Using GPAW with WC, we calculated the volume per atom, Fermi velocity and density of 11 crystals of space group P-6m2. The table summarizes the values.

```
crystal  volume per atom (Å³)  mean Fermi velocity (×10⁵ m/s)  density (g/cm³)
BaAlGe                 27.722                           4.501              4.7
LaAlGa                 23.976                           4.107              5.4
LaZnAl                 23.001                           3.132              5.6
Zn2TeSe                20.637                           5.675              6.8
Au3Pd                  16.754                           8.035             17.3
Ag3Pd                  16.189                           8.714             11.0
Zn3Pd                  14.233                           7.969              8.8
HfWC2                  13.047                           7.139             12.3
TaZnN2                 10.520                           3.518             10.8
CrFe3                  10.335                           2.677              8.8
TaMnN2                  9.646                           1.988             11.4
```

At the upper end of the volume per atom values is BaAlGe, with 27.722 Å³. At the lower end is TaMnN2, with 9.646 Å³. In most cases, a higher density goes together with a smaller volume per atom. Comparing Au3Pd with CrFe3 shows an exception. The density of Au3Pd is higher (17.3 g/cm³ against 8.8 g/cm³), while its volume per atom is larger (16.754 Å³ against 10.335 Å³). Density equals mean atomic mass divided by volume per atom. For Au3Pd, the volume per atom is larger than for CrFe3, but the mean atomic mass is 174.33 u against 54.88 u. The heavier atoms explain why Au3Pd is still the denser of the two.